For 16 crystals that contain selenium, the elastic constant C44 and Young's modulus were calculated with PBE+D3(BJ) using the unnamed plane-wave code. The results are collected in the following table.

```
crystal      structure  C44 (GPa)  Young's modulus (GPa)
ZrHf2Se6         P-3m1      14.44                     64
Bi3SbSe6          R-3m      28.70                     60
PtSnSe2S2         P3m1      13.89                     63
Ga2Tl2Se3S        P3m1       8.53                     38
CdSe            P4/nmm      19.69                     37
TiTeSe            P3m1      21.74                     65
Ga2Tl2TeSe3       P3m1      12.57                     40
NbTeSe           P-6m2      10.75                     41
Zr2Te3Se          P3m1       6.37                     37
SnTeSe            P3m1       3.02                     22
Sn2TeSeS2         P3m1       9.39                     39
Sb2TeSe           P3m1      39.98                     69
ZrSnSe2S2         P3m1       8.84                     54
Nb2Mo2TeSe7       P3m1      12.61                     76
VSnSe4           P-3m1      11.79                     49
Hf2TiSe6         P-3m1      16.39                     67
```

Nb2Mo2TeSe7 shows the highest Young's modulus, 76 GPa, whereas SnTeSe shows the lowest, 22 GPa. In most cases, a crystal with a higher Young's modulus also has a higher elastic constant C44. The tendency does not hold for ZrSnSe2S2 and CdSe. Although the Young's modulus of ZrSnSe2S2 is higher (54 GPa, compared with 37 GPa), its elastic constant C44 of 8.84 GPa is lower than the 19.69 GPa of CdSe.